## Calculated band gap and electronic permittivity of crystals that contain zirconium

The table below gives the band gap and electronic permittivity of 6 crystals that contain zirconium. All values come from PBEsol calculations carried out in the unnamed code.

```
crystal     structure  band gap (eV)  electronic relative permittivity
ZrHfTi2O8        Amm2          2.398                               6.8
Zr3TiO8         I-42m          3.434                               5.8
ZrSn2Pb3O9       Pmm2          1.809                               6.1
BaZr2PbO6        Pmm2          3.364                               5.5
ZrHfO4         I4_1/a          4.259                               5.4
ZrZnN2           P3m1          2.065                               8.9
```

The band gap spans a range from 1.809 eV for ZrSn2Pb3O9 to 4.259 eV for ZrHfO4. The table shows a general tendency for the electronic permittivity to drop as the band gap grows. ZrHfTi2O8 and ZrSn2Pb3O9 depart from the trend. With a band gap of 2.398 eV, ZrHfTi2O8 exceeds ZrSn2Pb3O9 (1.809 eV), yet the electronic permittivity of ZrHfTi2O8, 6.8, is higher than that of ZrSn2Pb3O9, 6.1.

Not every crystal in this set is known to be makeable, since calculations of this kind do not decide the question. Some exist only on paper.